### Calculated band gap and electron affinity for films with (11-20) faces that contain germanium

For 15 films with (11-20) faces that contain germanium we calculated the band gap and electron affinity with PBE in VASP, and the results are gathered in the table below. The crystal structures used here had been relaxed beforehand with PBEsol.

| crystal | crystal structure | film | band gap (eV) | electron affinity (eV) |
|---|---|---|---|---|
| BeGeAs2(11-20) | P3m1 | 9.5 Å | 0.48 | 4.61 |
| Si2GeC(11-20) | P3m1 | 6.9 Å | 0.15 | 4.43 |
| VGe2Sb(11-20) | R3m | 3.6 Å | 0.30 | 4.40 |
| GeSn2C(11-20) | R3m | 5.8 Å | 0.18 | 4.13 |
| GeSnTeSe(11-20) | R3m | 6.3 Å | 0.34 | 4.13 |
| TiSiGeC(11-20) | P3m1 | 5.4 Å | 0.52 | 4.12 |
| SiGe3Sn2(11-20) | P3m1 | 8.4 Å, H-capped | 0.93 | 3.58 |
| SiGe3(11-20) | P3m1 | 11.9 Å, H-capped | 0.92 | 3.48 |
| Si2Ge(11-20) | P3m1 | 7.8 Å, H-capped | 1.23 | 3.42 |
| Si3GeSn2(11-20) | P3m1 | 8.3 Å, H-capped | 1.22 | 3.39 |
| Si3Ge2Sn(11-20) | P3m1 | 8.1 Å, H-capped | 1.19 | 3.38 |
| SiGe(11-20) | P3m1 | 7.8 Å, H-capped | 1.22 | 3.36 |
| Si2Ge3Sn(11-20) | P3m1 | 8.1 Å, H-capped | 1.19 | 3.36 |
| Si2GeSn(11-20) | P3m1 | 4.0 Å, H-capped | 2.51 | 2.90 |
| Si3Ge(11-20) | P3m1 | 3.9 Å, H-capped | 2.90 | 2.69 |

The band gap ranges from 0.15 eV for Si2GeC(11-20) up to 2.90 eV for Si3Ge(11-20). There is a general tendency for the electron affinity to be smaller in crystals whose band gap is larger, with some exceptions. The tendency does not hold for Si2Ge(11-20) and Si2Ge3Sn(11-20). Although the band gap of Si2Ge(11-20) is larger (1.23 eV against 1.19 eV), its electron affinity is larger than that of Si2Ge3Sn(11-20) (3.42 eV against 3.36 eV). The same happens with BeGeAs2(11-20) and GeSn2C(11-20): although the band gap of BeGeAs2(11-20) is larger (0.48 eV compared with 0.18 eV), the electron affinity of BeGeAs2(11-20) is larger, at 4.61 eV against 4.13 eV for GeSn2C(11-20). Averaged over the 11 crystals that contain silicon, the band gap is 1.27 eV, compared with 0.33 eV for the rest.